**Crystals that contain platinum: maximum atomic spin moment and density of states near the Fermi level**

This table collects calculated maximum atomic spin moment and density of states near the Fermi level for 9 crystals that contain platinum, obtained with PBE in SIESTA. The crystal structures had been relaxed with PBEsol before these calculations.

| crystal | structure | max. spin moment of an atom (μB) | DOS within 0.2 eV of the Fermi level (states/eV per atom) |
|---|---|---|---|
| FeNi6Pt | Fm-3m | 3.0 | 1.108 |
| Fe2Co5Pt3 | P3m1 | 2.6 | 1.107 |
| CoNiPt | P4/nmm | 1.8 | 1.197 |
| FeNi2Pd2Pt | C2 | 3.1 | 0.979 |
| MnNi2Pt | R-3m | 3.1 | 1.278 |
| Co5Ni2Pt3 | P3m1 | 1.9 | 0.906 |
| VPtTe4 | P2/m | 1.9 | 0.596 |
| Fe6PdPt | P4/mmm | 2.7 | 1.027 |
| Fe2Pt | I4/mmm | 2.8 | 0.886 |

No clear connection between the density of states near the Fermi level and the maximum atomic spin moment can be seen in this table. Taking the 3 crystals that contain cobalt separately, their mean maximum atomic spin moment is 2.1 μB, compared with 2.8 μB for the remaining crystals.